### Calculated band gap and ionisation energy for films with (11-20) faces

This section reports calculated band gap and ionisation energy for 17 films with (11-20) faces. All values come from HSE06@PBE calculations carried out in GPAW 26.7.0. Note on method: the structures were relaxed with PBE ahead of, and independently of, the calculations reported here.

```
crystal          crystal structure                    film  band gap (eV)  ionisation energy (eV)
GaInAsP(11-20)                 R3m                   6.2 Å            1.1                    5.50
Li4CdP2(11-20)                R-3m                  10.9 Å            1.5                    4.75
GaInP2(11-20)                 P3m1                   6.1 Å            1.8                    5.95
Ga2AsP(11-20)                    –  8 Å, As at the surface            2.2                    5.70
ZnSiN2(11-20)                 P3m1                   4.6 Å            2.5                    6.57
Cd2SeS(11-20)                    –  8 Å, Se at the surface            2.6                    6.60
ZnGeO3(11-20)                  R3c                  10.2 Å            2.7                    8.40
CdPbTeSe(11-20)                R3m                   4.4 Å            2.7                    5.67
ZnHgS2(11-20)                 P3m1                   6.0 Å            2.7                    6.71
MgZnCdO3(11-20)               P3m1                   6.7 Å            2.8                    6.89
MgZnSe2(11-20)                 R3m                  16.6 Å            2.8                    6.57
CdZnS2(11-20)                 P3m1                   8.0 Å            3.1                    6.88
Zn2SeS(11-20)                  R3m                   7.9 Å            3.1                    6.63
ZnSe(11-20)               wurtzite                   6.1 Å            3.2                    6.62
AlBiO3(11-20)                  R3c                   8.1 Å            4.0                    6.22
Al2O3(11-20)                   R-3                   7.3 Å            5.3                    8.61
LuF3(11-20)                  P-3m1                   7.7 Å            9.4                   10.93
```

The ionisation energy and the band gap broadly rise together: entries whose ionisation energy is higher mostly have a band gap that is larger too. ZnGeO3(11-20) and AlBiO3(11-20) illustrate an exception: the ionisation energy of ZnGeO3(11-20) (8.40 eV) is higher than that of AlBiO3(11-20) (6.22 eV), but the band gap of ZnGeO3(11-20) (2.7 eV) is smaller than that of AlBiO3(11-20) (4.0 eV). Averaged over the 4 crystals that contain phosphorus, the band gap is 1.7 eV. For the remaining crystals the average is 3.6 eV.